Crystals of three elements and their density, maximum zone-centre phonon frequency without LO shift and mean nearest-neighbour distance

The following table contains calculated values: the density, maximum zone-centre phonon frequency without LO shift and mean nearest-neighbour distance of 11 crystals of three elements, obtained with MACE-MPA-0 in MACE.

| crystal | structure | density (g/cm³) | max. phonon at Γ, no LO shift (cm⁻¹) | mean nearest-neighbour distance (Å) |
|---|---|---|---|---|
| GaRh3Ge2 | P6/mmm | 8.61 | 246 | 2.5497 |
| LaCeH6 | R-3m | 5.73 | 1059 | 2.3363 |
| FeMoP2 | P-3m1 | 6.92 | 358 | 2.2965 |
| TaW2Mo | P2/m | 16.23 | 232 | 2.7540 |
| TiNbSe4 | Cmmm | 5.35 | 245 | 2.5290 |
| Ge2TeSe | P4/mmm | 5.87 | 101 | 2.9175 |
| GeSb2Se4 | I-4m2 | 5.66 | 142 | 2.8201 |
| Zr3Si3N8 | Imm2 | 4.62 | 755 | 1.8133 |
| FeMo4Se8 | F-43m | 6.65 | 312 | 2.4492 |
| Ga2Ge2O7 | Fd-3m | 6.03 | 814 | 1.9316 |
| CoNi2Cu | Cmmm | 8.93 | 276 | 2.4867 |

On the whole, the crystals with the larger mean nearest-neighbour distance are those with the lower maximum zone-centre phonon frequency without LO shift. Compare LaCeH6 with Zr3Si3N8. The mean nearest-neighbour distance is larger for LaCeH6 (2.3363 Å, against 1.8133 Å), while the maximum zone-centre phonon frequency without LO shift of LaCeH6 is higher (1059 cm⁻¹, against 755 cm⁻¹). LaCeH6 (mean nearest-neighbour distance 2.3363 Å, maximum zone-centre phonon frequency without LO shift 1059 cm⁻¹) and FeMoP2 (mean nearest-neighbour distance 2.2965 Å, maximum zone-centre phonon frequency without LO shift 358 cm⁻¹) agree closely in the first property and differ clearly in the second.